This table holds calculated values, not measured ones: the Debye temperature, formation energy, maximum zone-centre phonon frequency without LO shift and density of states near the Fermi level of 9 crystals that contain niobium, obtained with PBEsol in the unnamed plane-wave code.

| crystal | structure | elastic Debye temperature (K) | formation energy (eV/atom) | max. phonon at Γ, no LO shift (cm⁻¹) | DOS within 0.2 eV of the Fermi level (states/eV per atom) |
|---|---|---|---|---|---|
| NbVN2 | Pmm2 | 882.93 | -1.284 | 632.0 | 0.1 |
| ZrNb3N4 | Pmm2 | 724.25 | -1.445 | 660.0 | 0.4 |
| TiNbAl4 | Amm2 | 586.08 | -0.399 | 372.7 | 0.4 |
| TaNbP2 | Pmma | 369.33 | -0.648 | 398.1 | 0.6 |
| HfNbSi | Ima2 | 445.92 | -0.723 | 384.7 | 0.6 |
| Nb3W2 | Fmmm | 325.08 | -0.034 | 218.1 | 0.8 |
| TiNb2Mo3 | P4/mmm | 319.59 | -0.099 | 275.2 | 1.1 |
| Nb2Co3Mo | R-3m | 480.35 | -0.130 | 343.6 | 1.2 |
| Ta6Nb | R-3 | 261.52 | 0.004 | 167.7 | 1.4 |

A higher Debye temperature usually goes with a lower formation energy here. Compare TiNbAl4 with HfNbSi. Although TiNbAl4 has the higher Debye temperature, 586.08 K against 445.92 K, its formation energy of -0.399 eV/atom is higher than that of HfNbSi, -0.723 eV/atom. The Debye temperature ranges from 261.52 K for Ta6Nb to 882.93 K for NbVN2.